The table below lists the distance to the site's neighbours and change in volume per atom of 16 point defects in crystals that contain carbon. All values were calculated with PBEsol in VASP.

| crystal | crystal structure | defect | mean distance to neighbours (Å) | change in volume (%) |
|---|---|---|---|---|
| Zr6CN5 | C2/m | 20% As | 2.56 | 11.1 |
| LiC6 | P6/mmm | Ni-doped, −3% biaxial strain in the (0001) plane, cell of 42 atoms | 2.44 | 3.5 |
| NbInC2 | P6_3mc | P-doped, cell of 32 atoms | 2.43 | 2.4 |
| SiC | R3m | 14.3% Al | 1.99 | 2.3 |
| Hf4C3N | Pm-3m | 6.25% Y | 2.37 | 1.4 |
| HfC | I4/mmm | S-doped, +1% biaxial strain in the (001) plane, cell of 32 atoms | 2.45 | 1.1 |
| SiGePbC | P3m1 | 12.5% As, −2.4% biaxial strain in the (0001) plane | 2.44 | 0.8 |
| Hf3CN2 | P-3m1 | 5.56% B | 2.28 | 0.7 |
| TaC | WC type | B-doped, cell of 36 atoms | 2.31 | 0.6 |
| Zr3VC4 | Pm-3m | Ti-doped, cell of 32 atoms | 2.32 | 0.6 |
| TaNbCN | R-3m | W-doped, cell of 32 atoms | 2.19 | -0.3 |
| HfTaC2 | P4/mmm | 12.5% N | 2.29 | -0.4 |
| HfSiC2 | P3m1 | 6.25% N | 2.00 | -0.6 |
| WSiC2 | P3m1 | V-doped, cell of 32 atoms | 1.95 | -0.6 |
| NbSiC2 | P3m1 | W-doped, cell of 32 atoms | 2.01 | -0.7 |
| VInC2 | Cm | 25% Hf, +1.5% biaxial strain in the (11-20) plane | 2.15 | -1.0 |

Where the change in volume per atom is larger, the distance to the site's neighbours is mostly larger too. SiC with 14.3% Al and HfTaC2 with 12.5% N run against this tendency. SiC with 14.3% Al has the larger change in volume per atom (2.3 % against -0.4 %), yet its distance to the site's neighbours is smaller (1.99 Å against 2.29 Å). The distance to the site's neighbours ranges from 1.95 Å for V-doped WSiC2 to 2.56 Å for Zr6CN5 with 20% As. A mean distance to the site's neighbours of 2.08 Å is found for the 5 crystals that contain silicon. The rest of the table gives a mean of 2.34 Å.